# Notes on crystals of space group P4/mmm: maximum zone-centre phonon frequency without LO shift and transverse speed of sound

The table below covers 19 crystals of space group P4/mmm. Its columns give the maximum zone-centre phonon frequency without LO shift and transverse speed of sound. None of these values was measured. They come from MACE-MPA-0 calculations in MACE 0.3.16.

```
crystal     max. phonon at Γ, no LO shift (cm⁻¹)  transverse speed of sound (km/s)
Ca2TiSnO6                                 792.32                               4.5
LaScAl2O6                                 851.74                               4.4
WMoSi2Ge2                                 377.85                               4.1
La2NiSiO6                                 807.02                               4.0
NbAlRu2                                   349.90                               3.6
Ba2CaSn3O9                                750.00                               3.6
Sr2NbSnO6                                 595.95                               3.5
RbScHf2O6                                 651.77                               3.3
TaWSi2Ge2                                 358.57                               3.3
ZrHf5N6                                   465.58                               3.2
NbCo2Ir                                   216.36                               3.2
Ca2CuAsO4                                 500.84                               3.1
La2Ga8Co                                  223.80                               2.6
ZrRu2Mo                                   175.48                               2.5
Hf2MnNi                                   200.56                               2.3
Nb2CoRu                                   206.53                               2.2
Sc2CoPb                                   223.37                               2.0
Mn3Cu5Ag2                                 223.56                               1.9
NiIrSn4                                   167.06                               1.7
```

In most cases a higher transverse speed of sound goes with a higher maximum zone-centre phonon frequency without LO shift. The tendency does not always hold. For WMoSi2Ge2 the transverse speed of sound is 4.1 km/s, for RbScHf2O6 it is 3.3 km/s. The maximum zone-centre phonon frequency without LO shift of WMoSi2Ge2 is 377.85 cm⁻¹, which is lower than the 651.77 cm⁻¹ of RbScHf2O6.

Among the crystals that contain oxygen, 7 in all, the mean maximum zone-centre phonon frequency without LO shift is 707.09 cm⁻¹. Among the others it is 265.72 cm⁻¹. LaScAl2O6 has the highest maximum zone-centre phonon frequency without LO shift in the table, at 851.74 cm⁻¹. NiIrSn4 has the lowest maximum zone-centre phonon frequency without LO shift, at 167.06 cm⁻¹.